For 15 crystals of three elements, we report the density of states near the Fermi level and Fermi velocity as obtained from calculations with WC, run in FLEUR MaX-R8.1. The geometries come from an earlier relaxation with PBEsol and were kept as they were for the present calculations. The column with the mean atomic mass is taken from the formula of each crystal rather than from the calculations.

```
crystal                DOS within 0.2 eV of the Fermi level (states/eV per atom)  mean atomic mass (u)  mean Fermi velocity (×10⁵ m/s)
AlAgGe (half-Heusler)                                                      0.236                  69.2                             8.4
CoCuAg2 (Pmm2)                                                             0.942                  84.6                             2.7
Al2NiRu (P4/mmm)                                                           0.240                  53.4                             6.1
TiSnC2 (R-3m)                                                              0.213                  47.6                             5.1
ErHgSn (half-Heusler)                                                      6.114                 162.2                             0.3
RuWMo2 (Heusler)                                                           1.232                 119.2                             3.7
VWN (R3m)                                                                  0.618                  82.9                             3.5
TaNbSi (P3m1)                                                              0.485                 100.6                             5.4
NbSiC2 (R3m)                                                               0.462                  36.3                             3.4
HfTiN2 (P-3m1)                                                             0.425                  63.6                             4.0
HfCoSb (half-Heusler)                                                      1.245                 119.7                             1.1
TiTaCu2 (P4/mmm)                                                           1.015                  89.0                             2.1
TiTaIr2 (P4/mmm)                                                           0.662                 153.3                             4.2
WMoN2 (P-3m1)                                                              0.431                  77.0                             7.5
TiVC2 (P-4m2)                                                              0.486                  30.7                             3.8
```

- Looking at the Fermi velocity and the density of states near the Fermi level side by side, one tends to fall as the other rises: a higher Fermi velocity mostly comes with a lower density of states near the Fermi level.
- An example that runs the other way is TiTaIr2, whose Fermi velocity of 4.2 ×10⁵ m/s is higher than the 3.4 ×10⁵ m/s of NbSiC2, while its density of states near the Fermi level, 0.662 states/eV per atom, is higher than the 0.462 states/eV per atom found for NbSiC2.
- Of all entries, AlAgGe has the highest Fermi velocity, at 8.4 ×10⁵ m/s, while ErHgSn has the lowest Fermi velocity, at 0.3 ×10⁵ m/s.